## Density of states near the Fermi level and work function of films with (11-20) faces

We report the density of states near the Fermi level and work function of 12 films with (11-20) faces, calculated at the r2SCAN+SOC level with the unnamed plane-wave code. The crystal structures were relaxed beforehand with PBEsol.

| crystal | crystal structure | film | DOS within 0.2 eV of the Fermi level (states/eV per atom) | work function (eV) |
|---|---|---|---|---|
| GaInTe2(11-20) | R-3m | 8.5 Å | 0.348 | 4.68 |
| InCuO2(11-20) | P3m1 | 6.9 Å | 0.505 | 4.68 |
| Si7Pb(11-20) | R3m | 9.9 Å | 0.245 | 4.59 |
| NbAlMo(11-20) | P3m1 | 9.0 Å | 0.834 | 4.42 |
| Ta2AsP(11-20) | P-6m2 | 10.0 Å | 0.460 | 4.22 |
| Al2CuAg(11-20) | P-6m2 | 8.5 Å | 0.324 | 4.20 |
| ZrWC2(11-20) | P-6m2 | 7.7 Å | 0.540 | 3.89 |
| Li4InAg2Bi(11-20) | R3m | 11.6 Å | 0.272 | 3.79 |
| Li4Ag2PbBi(11-20) | R3m | 4.7 Å | 0.242 | 3.70 |
| Li4MgHg2Ge(11-20) | R3m | 11.4 Å | 0.256 | 3.64 |
| HfTiCN(11-20) | R3m | 4.7 Å | 0.318 | 3.48 |
| La2Al2I(11-20) | P6_3/mmc | 4.4 Å | 0.931 | 3.24 |

Among these crystals, La2Al2I(11-20) has the highest density of states near the Fermi level (0.931 states/eV per atom) and Li4Ag2PbBi(11-20) the lowest (0.242 states/eV per atom). We find no clear connection between the density of states near the Fermi level and the work function in this set.